# Table of density, mean nearest-neighbour distance and band gap for crystals of space group P3m1 that contain selenium

Below are the density, mean nearest-neighbour distance and band gap of 9 crystals of space group P3m1 that contain selenium. They were calculated, not measured. The method was r2SCAN, and the program was VASP 6.6.1. Mean atomic masses come from the formulas alone. No calculation was needed for them. Limitation: the calculations say nothing about whether the crystals can be made. Some exist only on paper.

```
crystal      mean atomic mass (u)  density (g/cm³)  mean nearest-neighbour distance (Å)  band gap (eV)
ReWMoSe9                     98.1             5.26                                2.291          0.000
Mg2BeSeS2                    33.5             2.66                                2.301          3.163
GaAuSe2                     106.2             6.82                                2.476          0.000
MgZn2TeSe2                   73.4             4.70                                2.522          0.998
ZnSnPbSe3                   104.7             5.37                                2.654          0.772
Na2Li2TeSe3                  53.0             3.68                                2.724          0.404
Hg3Te2Se                    156.0             7.70                                2.766          0.000
CdSnPbSe3                   112.5             7.04                                2.950          0.386
HgSnPbSe3                   127.2             7.90                                2.960          0.000
```

Crystals with a larger band gap mostly have a lower density. Compare CdSnPbSe3 with ReWMoSe9. CdSnPbSe3 has the larger band gap of the two, 0.386 eV against 0.000 eV. Its density is still higher, 7.04 g/cm³ against 5.26 g/cm³. This pair is an exception. The series ZnSnPbSe3 0.772 eV, CdSnPbSe3 0.386 eV, HgSnPbSe3 0.000 eV differs in one element only. That element moves down its group, and the band gap drops with each step.